The table gives the maximum gap near the Fermi level, change in volume per atom and distance to the site's neighbours calculated for 6 sulfur-doped crystals. The calculations were performed with the unnamed code at the LDA level.

\begin{tabular}{lrrrrr}
\hline
crystal & crystal structure & defect & max. gap near the Fermi level (eV) & change in volume (\%) & mean distance to neighbours (Å) \\
\hline
ZnCdSe2 & P3m1 & S-doped, cell of 36 atoms & 0.610 & -0.8 & 2.398 \\
Al2AsP & P3m1 & S-doped, cell of 48 atoms & 0.889 & -0.3 & 2.428 \\
Ga2BP3 & Cc & S-doped, cell of 36 atoms & 0.908 & -0.2 & 1.987 \\
Ga2AsP & R3m & S-doped, cell of 32 atoms & 0.624 & 0.4 & 2.429 \\
Cs2HgF4 & I4/mmm & S-doped, −1.5\% biaxial strain in the (001) plane, cell of 35 atoms & 1.836 & 1.6 & 2.309 \\
H4NF & P6\_3mc & S-doped, cell of 36 atoms & 4.691 & 11.4 & 1.642 \\
\hline
\end{tabular}

Among the crystals considered, S-doped H4NF has the largest change in volume per atom, at 11.4 %, while the smallest change in volume per atom, −0.8 %, is obtained for S-doped ZnCdSe2. In most cases, the change in volume per atom is larger where the maximum gap near the Fermi level is larger. This tendency does not hold for S-doped Al2AsP and S-doped Ga2AsP. Although S-doped Al2AsP has the larger maximum gap near the Fermi level of the two (0.889 eV against 0.624 eV), its change in volume per atom, −0.3 %, is smaller than that of S-doped Ga2AsP, 0.4 %. The 3 crystals that contain phosphorus have a mean change in volume per atom of 0.0 %, compared with 4.1 % for the others.